**Computed ionisation energy, electron affinity and band gap for a set of films with (110) faces**

Calculations with LAK in VASP provided the ionisation energy, electron affinity and band gap of 13 films with (110) faces, which are presented in the following table. All structures were first relaxed using PBE, and the present calculations were performed on these relaxed structures.

| crystal | crystal structure | film | ionisation energy (eV) | electron affinity (eV) | band gap (eV) |
|---|---|---|---|---|---|
| AlSb(110) | zinc blende | 8.8 Å | 5.1 | 3.909 | 1.148 |
| SnS(110) | Pnma | 7.6 Å | 5.3 | 3.896 | 1.384 |
| InP(110) | zinc blende | 10.5 Å | 5.6 | 3.921 | 1.672 |
| HfSiTe4(110) | Cmc2_1 | 3.8 Å | 5.2 | 3.483 | 1.752 |
| GaP(110) | zinc blende | 11.7 Å | 5.8 | 3.987 | 1.767 |
| Ge5Sn(110) | C2/m | 7.9 Å, H-capped | 5.0 | 3.224 | 1.810 |
| NbNO(110) | I4_1md | 9.7 Å | 6.6 | 4.478 | 2.082 |
| InAgSe2(110) | I-42d | 4.4 Å | 6.1 | 3.891 | 2.242 |
| NaLaO2(110) | I4_1/amd | 10.2 Å | 3.7 | 1.502 | 2.246 |
| MgO(110) | rock salt | 13.5 Å | 5.0 | 2.437 | 2.516 |
| NaAgCl2(110) | – | 8 Å, Ag at the surface | 6.9 | 4.159 | 2.767 |
| GdVO4(110) | I4_1/amd | 10.3 Å | 7.8 | 4.697 | 3.095 |
| LiSi2N3(110) | Cmc2_1 | 13.8 Å | 5.8 | 1.481 | 4.334 |

In the majority of cases, the crystals of larger electron affinity are also those of higher ionisation energy. An exception is AlSb(110). Its electron affinity (3.909 eV) is larger than that of LiSi2N3(110) (1.481 eV), yet its ionisation energy, 5.1 eV, is lower than the 5.8 eV of LiSi2N3(110).

Among the crystals in the table, GdVO4(110) has the largest electron affinity, at 4.697 eV, and LiSi2N3(110) has the smallest electron affinity, at 1.481 eV. NaLaO2(110) and LiSi2N3(110) have nearly the same electron affinity (1.502 eV and 1.481 eV), yet their ionisation energy values differ clearly, at 3.7 eV against 5.8 eV.